## Volume per atom and density of crystals of four elements

This entry recorded the volume per atom and density of 9 crystals of four elements. All values were calculated at the LDA level with SIESTA.

```json
[
  {"crystal": "AlGa2InP4 (Cm)", "volume per atom (Å³)": 21.23, "density (g/cm³)": 3.96},
  {"crystal": "Al2In3Sb3As2 (Imm2)", "volume per atom (Å³)": 29.33, "density (g/cm³)": 5.17},
  {"crystal": "Ga3AsPN (P2_1)", "volume per atom (Å³)": 17.10, "density (g/cm³)": 5.33},
  {"crystal": "GaIn3Se3S (P3m1)", "volume per atom (Å³)": 26.47, "density (g/cm³)": 5.36},
  {"crystal": "BaSrTi2O6 (P4mm)", "volume per atom (Å³)": 11.91, "density (g/cm³)": 5.81},
  {"crystal": "Cd4GeTe2S3 (I4mm)", "volume per atom (Å³)": 22.59, "density (g/cm³)": 6.42},
  {"crystal": "Al6CoCu4Ir (P2/m)", "volume per atom (Å³)": 13.15, "density (g/cm³)": 7.02},
  {"crystal": "Ti3TaNb2C6 (P-6m2)", "volume per atom (Å³)": 11.23, "density (g/cm³)": 7.17},
  {"crystal": "TaNb2V3C6 (P-6)", "volume per atom (Å³)": 10.90, "density (g/cm³)": 7.51}
]
```

Of the crystals listed, Al2In3Sb3As2 had the largest volume per atom, 29.33 Å³, and TaNb2V3C6 had the smallest volume per atom, 10.90 Å³. The crystals with the larger volume per atom generally had the lower density.

The tendency did not hold for GaIn3Se3S and AlGa2InP4. With a larger volume per atom (26.47 Å³ against 21.23 Å³), GaIn3Se3S nevertheless had the higher density of the two (5.36 g/cm³ against 3.96 g/cm³). The mean atomic mass was 85.4 u for GaIn3Se3S and 50.6 u for AlGa2InP4. This difference accounted for GaIn3Se3S being the denser crystal despite its larger volume per atom. Another exception was found for Cd4GeTe2S3 and Ga3AsPN. Although Cd4GeTe2S3 had the larger volume per atom, at 22.59 Å³ compared with 17.10 Å³ for Ga3AsPN, its density (6.42 g/cm³) was higher than that of Ga3AsPN (5.33 g/cm³). Cd4GeTe2S3 was the denser of the two even though its volume per atom was larger than that of Ga3AsPN. The reason was that its atoms were heavier on average, 87.4 u against 54.8 u. A mean volume per atom of 25.68 Å³ was found for the 3 crystals that contain indium, compared with 14.48 Å³ for the remainder.